Point defects in crystals that contain tantalum, outward shift of the neighbours and density of states near the Fermi level

For 10 point defects in crystals that contain tantalum I computed the outward shift of the neighbours and density of states near the Fermi level using r2SCAN+D3(BJ) as implemented in the unnamed plane-wave code. The values are collected below.

\begin{tabular}{lrrrr}
\hline
crystal & crystal structure & defect & mean outward shift of neighbours (Å) & DOS within 0.4 eV of the Fermi level (states/eV per atom) \\
\hline
Hf3TaSe6S2 & P2/m & Se vacancy (next to 1 Hf and 2 Ta), cell of 35 atoms & 0.4 & 0.2 \\
TaNb3Se8 & P2/m & Se vacancy (site 4 of 4), cell of 23 atoms & 0.3 & 0.6 \\
Ta2CN & P3m1 & Ta vacancy (next to 3 C and 1 N), cell of 35 atoms & 0.2 & 0.4 \\
ZrTaSn2Se8 & P2/m & Se vacancy (next to 2 Sn and 1 Ta), cell of 35 atoms & 0.1 & 0.2 \\
TiTaMo2S8 & Pmm2 & Mo vacancy (site 2 of 2), cell of 23 atoms & 0.1 & 0.5 \\
TaMoSeS3 & P3m1 & Ta vacancy, cell of 23 atoms & 0.1 & 0.2 \\
TaSn2Se4S2 & P3m1 & Se-on-S antisite (next to 3 Sn), cell of 36 atoms & 0.0 & 0.2 \\
TaNb3VN5 & P3m1 & N vacancy (site 4 of 5), cell of 39 atoms & 0.0 & 0.2 \\
Ta2Sn3Se10 & C2/m & Se-on-Sn antisite (site 2 of 2), cell of 30 atoms & 0.0 & 0.2 \\
Ta3W4 & R3 & W vacancy (site 2 of 2), cell of 34 atoms & -0.1 & 0.6 \\
\hline
\end{tabular}

Knowing the outward shift of the neighbours of a crystal in this table tells me little about its density of states near the Fermi level.